The table covers 6 films with (010) faces. Their maximum atomic spin moment, density of states near the Fermi level and work function were obtained from calculations with PBE in GPAW. The crystal structures had been relaxed beforehand with PBEsol.

| crystal | crystal structure | film | max. spin moment of an atom (μB) | DOS within 0.2 eV of the Fermi level (states/eV per atom) | work function (eV) |
|---|---|---|---|---|---|
| VGeSn(010) | Fdd2 | 4.5 Å | 0.003 | 0.8 | 4.32 |
| CoPtGe2(010) | – | 7 Å, Co at the surface | 0.312 | 0.7 | 4.42 |
| Ga2Fe3B10(010) | – | 8 Å, Ga at the surface | 0.717 | 0.2 | 4.51 |
| Fe3B10P2(010) | – | 8 Å, P at the surface | 0.856 | 0.4 | 5.17 |
| Fe3Co(010) | Cmmm | 4.0 Å | 2.625 | 0.9 | 3.71 |
| FeCo(010) | Cmmm | 4.0 Å | 2.754 | 0.9 | 3.56 |

Where the density of states near the Fermi level is higher, the work function is usually smaller. Compare Fe3B10P2(010) and Ga2Fe3B10(010): density of states near the Fermi level 0.4 states/eV per atom and 0.2 states/eV per atom, work function 5.17 eV and 4.51 eV. Despite the higher density of states near the Fermi level, Fe3B10P2(010) has the larger work function. The mean density of states near the Fermi level is 0.8 states/eV per atom for the 3 crystals that contain cobalt and 0.5 states/eV per atom for all others.